We calculated volumes per atom for 15 crystals of space group C2/m. The method was LDA. The program was CP2K 2026.2. The results are listed below. The mean atomic mass is derived from the formula, not from the calculations. Compared with measurement, LDA usually gives slightly smaller volumes. This makes the densities slightly larger.

| crystal | mean atomic mass (u) | volume per atom (Å³) |
|---|---|---|
| Na2CaSnO4 | 33.60 | 12.24 |
| ScSbTe2Se | 100.18 | 28.08 |
| La2GeI2 | 120.85 | 35.45 |
| Zr3Se2S4 | 62.21 | 21.97 |
| Pb5Te3Se2 | 157.67 | 30.07 |
| ZrTiN2 | 41.78 | 10.35 |
| GeSn3Se8 | 88.38 | 23.94 |
| Sn2TeSe3 | 100.32 | 26.25 |
| InTe | 121.21 | 30.09 |
| AlGa2Cu3S6 | 45.79 | 18.33 |
| Ga4Te3Se3 | 89.86 | 23.20 |
| Y2C3N6 | 27.08 | 12.05 |
| Al2GaTe3 | 84.41 | 24.23 |
| Mg2ZnCl6 | 36.30 | 20.55 |
| InSe | 96.90 | 24.95 |

The volume per atom ranges from 10.35 Å³ for ZrTiN2 to 35.45 Å³ for La2GeI2. A higher mean atomic mass tends to go with a larger volume per atom.

Pb5Te3Se2 and La2GeI2 are one exception to this. The mean atomic mass of Pb5Te3Se2 is higher (157.67 u against 120.85 u). Its volume per atom is smaller (30.07 Å³ against 35.45 Å³). ZrTiN2 and Na2CaSnO4 are a further exception. ZrTiN2 has the higher mean atomic mass, at 41.78 u against 33.60 u. Its volume per atom is still smaller, at 10.35 Å³ against 12.24 Å³. The 6 crystals that contain tellurium have a mean volume per atom of 26.99 Å³. The others have a mean of 19.98 Å³.